### Calculated change in volume per atom and distance to the site's neighbours for point defects in crystals that contain sulfur

Using Quantum ESPRESSO 7.5 with vdW-DF3-opt2, we calculated the change in volume per atom and distance to the site's neighbours of 8 point defects in crystals that contain sulfur. The table summarises these values.

```
crystal,crystal structure,defect,change in volume (%),mean distance to neighbours (Å)
Ge8Se7S,Pm,"Br-doped, cell of 32 atoms",-0.5,2.9028
Bi3Te2S,P-3m1,"Sn-doped, cell of 36 atoms",-0.4,3.1417
CuInS2,I-42d,"P-doped, cell of 32 atoms",0.0,2.3630
HfPtSn2S8,P3m1,"Se-doped, cell of 36 atoms",0.6,2.6894
PtS2,CdI2 type,8.33% Sb,0.8,2.6318
Zn5Cd2Se2S5,R3m,25% Sb,1.2,2.6813
HfS3,P2_1/m,"I-doped, cell of 32 atoms",1.3,2.8841
SnS2,I4_1/amd,"Pb-doped, cell of 24 atoms",1.4,2.6923
```

Among these crystals, Pb-doped SnS2 has the largest change in volume per atom, at 1.4 %, and Br-doped Ge8Se7S the smallest change in volume per atom, at −0.5 %. In this table, the change in volume per atom and the distance to the site's neighbours show no clear relation to each other.